# Table of densities of states near the Fermi level, crystals that contain platinum

Calculations with PBEsol in GPAW 26.7.0 gave densities of states near the Fermi level for 10 crystals that contain platinum. The results are listed below. The crystal structures were relaxed beforehand with PBE, a different method. No calculation is needed for the mean atomic mass. The formula gives it.

```json
[
  {"crystal": "GaNiPtRe", "structure": "F-43m", "mean atomic mass (u)": 127, "DOS within 0.2 eV of the Fermi level (states/eV per atom)": 1.2},
  {"crystal": "Nb6PdPt", "structure": "P4/mmm", "mean atomic mass (u)": 107, "DOS within 0.2 eV of the Fermi level (states/eV per atom)": 1.1},
  {"crystal": "TiAl3Pt2", "structure": "P-3m1", "mean atomic mass (u)": 86, "DOS within 0.2 eV of the Fermi level (states/eV per atom)": 0.8},
  {"crystal": "Fe3Co2Pt", "structure": "P4/mmm", "mean atomic mass (u)": 80, "DOS within 0.2 eV of the Fermi level (states/eV per atom)": 0.7},
  {"crystal": "PtW3Si5", "structure": "Imm2", "mean atomic mass (u)": 99, "DOS within 0.2 eV of the Fermi level (states/eV per atom)": 0.5},
  {"crystal": "PtGe", "structure": "NiAs type", "mean atomic mass (u)": 134, "DOS within 0.2 eV of the Fermi level (states/eV per atom)": 0.5},
  {"crystal": "HfPtGe2", "structure": "Pmn2_1", "mean atomic mass (u)": 130, "DOS within 0.2 eV of the Fermi level (states/eV per atom)": 0.4},
  {"crystal": "Al3CoPtRu", "structure": "P4mm", "mean atomic mass (u)": 73, "DOS within 0.2 eV of the Fermi level (states/eV per atom)": 0.4},
  {"crystal": "AlPtIrAs", "structure": "Pmn2_1", "mean atomic mass (u)": 122, "DOS within 0.2 eV of the Fermi level (states/eV per atom)": 0.3},
  {"crystal": "GaPt", "structure": "P2_13", "mean atomic mass (u)": 132, "DOS within 0.2 eV of the Fermi level (states/eV per atom)": 0.2}
]
```

The density of states near the Fermi level is highest for GaNiPtRe (1.2 states/eV per atom) and lowest for GaPt (0.2 states/eV per atom). Here the density of states near the Fermi level says little about the mean atomic mass. No clear trend is seen.